Calculated density of states near the Fermi level and substitution energy of point defects in crystals that contain oxygen

The values in this table come from PBEsol calculations in SIESTA and cover the density of states near the Fermi level and substitution energy of 14 point defects in crystals that contain oxygen.

```
crystal,crystal structure,defect,DOS within 0.4 eV of the Fermi level (states/eV per atom),substitution energy (eV)
Cr2CoO4,spinel,"Mg-doped, cell of 28 atoms",0.47,-4.55
Ba2LaTaCu2O8,P4/mmm,"Ga-doped, cell of 28 atoms",0.10,-2.58
LiInO,Cmmm,"Mg-doped, −0.8% biaxial strain in the (110) plane, cell of 24 atoms",0.17,-1.17
RuBiO3,R3c,"Pb-doped, cell of 30 atoms",0.62,-0.14
Na2Ti2Sb2O,I4/mmm,"Mg-doped, cell of 35 atoms",0.49,0.36
CdCO,I2_12_12_1,"N-doped, cell of 24 atoms",0.15,0.45
CsOs2O6,Fd-3m,"K-doped, cell of 36 atoms",0.55,0.53
Ag5Pb2O6,P-31m,"Au-doped, cell of 26 atoms",0.12,0.81
LiCo2O4,Imma,"Na-doped, cell of 28 atoms",0.60,1.37
MnInO3,P6_3/mmc,"Sn-doped, cell of 30 atoms",0.16,1.40
MnO2,P4_2/mnm,"Sb-doped, cell of 24 atoms",0.21,2.16
CuO,P4_2/mmc,"P-doped, cell of 32 atoms",0.50,2.18
TiRu3O8,Cmmm,"Cl-doped, cell of 24 atoms",0.59,2.36
LiTiO2,R-3m,"Zn-doped, cell of 28 atoms",0.35,2.98
```

Pb-doped RuBiO3 has the highest density of states near the Fermi level in the table, at 0.62 states/eV per atom, and Ga-doped Ba2LaTaCu2O8 the lowest, at 0.10 states/eV per atom. Sorting by density of states near the Fermi level leaves the substitution energy without a recognizable pattern. Defect energies here are for neutral defects, with the pure elements as the reference for added or removed atoms.